The table lists bulk modulus, density, elastic constant C44 and elastic constant C11 for 18 crystals that contain hydrogen. All values were calculated with PET-OMat-S in UPET 0.3.1.

```
crystal,structure,bulk modulus (GPa),density (g/cm³),C44 (GPa),C11 (GPa)
TiH2,I4/mmm,130,3.84,1.05,207.61
Li2PdH4,I4/mmm,32,3.17,8.15,91.53
KH,rock salt,13,1.44,10.02,28.06
NaH,rock salt,27,1.41,18.89,47.73
NaLiGaH2,I4mm,30,2.59,19.38,63.92
Mg3SbH3,Pm-3m,41,2.27,21.85,83.35
ZrH2,I4/mmm,131,5.64,22.85,217.83
LaCeH6,R-3m,71,5.63,24.87,139.06
LaNdH6,R-3m,79,5.78,28.77,160.77
TiNbH4,R-3m,157,5.26,28.85,224.55
GaH3,Fd-3m,30,2.38,30.63,58.46
BaGaCuH6,F-43m,54,4.29,39.03,64.91
K2MgZnH6,Fm-3m,39,2.36,41.87,63.50
LaHS,P4/nmm,75,5.29,45.45,157.26
SrCaLi2H6,P4/mmm,44,2.39,47.47,110.27
SrCuH3,cubic perovskite,66,4.81,48.56,107.85
ScH2,fluorite,94,2.85,66.80,132.48
VH2,fluorite,172,4.70,81.27,261.77
```

As a rule, where the bulk modulus is higher, the elastic constant C11 is higher too. The tendency does not always hold. For BaGaCuH6, the bulk modulus is higher than for Li2PdH4 (54 GPa against 32 GPa), and still its elastic constant C11 is lower (64.91 GPa against 91.53 GPa). Mean bulk modulus: 35 GPa for the 3 crystals that contain lithium, 79 GPa for the others. 172 GPa for VH2 is the highest bulk modulus listed. The lowest is 13 GPa, for KH.

Calculations of this kind do not show whether all these crystals can be made. Some exist only on paper.